This page collects calculated ionisation energy and electron affinity for 10 films that contain sulfur. The calculations used PBE in CP2K. The geometries come from an earlier relaxation with PBEsol.

<table>
<tr><th>crystal</th><th>crystal structure</th><th>film</th><th>ionisation energy (eV)</th><th>electron affinity (eV)</th></tr>
<tr><td>Pb5TeSe2S2(11-20)</td><td>R-3m</td><td>8.6 Å</td><td>4.7</td><td>3.526</td></tr>
<tr><td>PdPtS2(110)</td><td>Pmm2</td><td>9.0 Å</td><td>5.3</td><td>5.195</td></tr>
<tr><td>PdS2(010)</td><td>Pbca</td><td>8.4 Å</td><td>4.9</td><td>4.833</td></tr>
<tr><td>Zn3CdHgS5(11-20)</td><td>R3m</td><td>3.9 Å</td><td>6.0</td><td>3.666</td></tr>
<tr><td>CdS(10-10)</td><td>wurtzite</td><td>14.3 Å</td><td>5.9</td><td>4.448</td></tr>
<tr><td>Cu2SnS3(010)</td><td>Cc</td><td>17.1 Å</td><td>4.9</td><td>4.870</td></tr>
<tr><td>Cd5Se2S3(11-20)</td><td>R3m</td><td>6.3 Å</td><td>5.8</td><td>4.037</td></tr>
<tr><td>PbS2(100)</td><td>I4/mcm</td><td>9.1 Å</td><td>4.5</td><td>4.434</td></tr>
<tr><td>Hf3As2S3(10-10)</td><td>P-62m</td><td>6.2 Å</td><td>3.6</td><td>3.544</td></tr>
<tr><td>MnHgSeS(11-20)</td><td>P3m1</td><td>8.3 Å</td><td>5.0</td><td>4.604</td></tr>
</table>

PdPtS2(110) has the largest electron affinity here (5.195 eV). Pb5TeSe2S2(11-20) has the smallest (3.526 eV). Knowing the ionisation energy tells little about the electron affinity here.